## Calculated effective hole mass and minimum direct gap of crystals that contain gallium

The table below lists the calculated effective hole mass and minimum direct gap of 9 crystals that contain gallium, obtained with r2SCAN in the unnamed code. We used crystal structures relaxed earlier with PBE. Calculations of this kind do not tell us whether all of these crystals can actually be made, and some of them exist only on paper.

\begin{tabular}{lrr}
\hline
crystal & hole mass (mₑ) & minimum direct gap (eV) \\
\hline
KGaF4 (I-4m2) & 4.186 & 6.02 \\
InGaZnO4 (R3m) & 1.168 & 1.58 \\
Al3Ga2BN6 (Cm) & 0.700 & 3.74 \\
Al2Ga3InN6 (Cm) & 0.656 & 2.08 \\
Sc7GaN8 (C2/m) & 0.419 & 1.44 \\
GaAlP2 (Cm) & 0.353 & 1.94 \\
GaIn5P6 (Cm) & 0.163 & 0.97 \\
Al2Ga3SbAs4 (Imm2) & 0.146 & 0.80 \\
Ga2In3As2P3 (Cm) & 0.117 & 0.60 \\
\hline
\end{tabular}

The minimum direct gap and the effective hole mass tend to rise together, with a larger minimum direct gap generally accompanied by a larger effective hole mass. Al2Ga3InN6 does not fit this tendency: its minimum direct gap is larger than that of InGaZnO4 (2.08 eV against 1.58 eV), yet its effective hole mass is smaller (0.656 mₑ against 1.168 mₑ).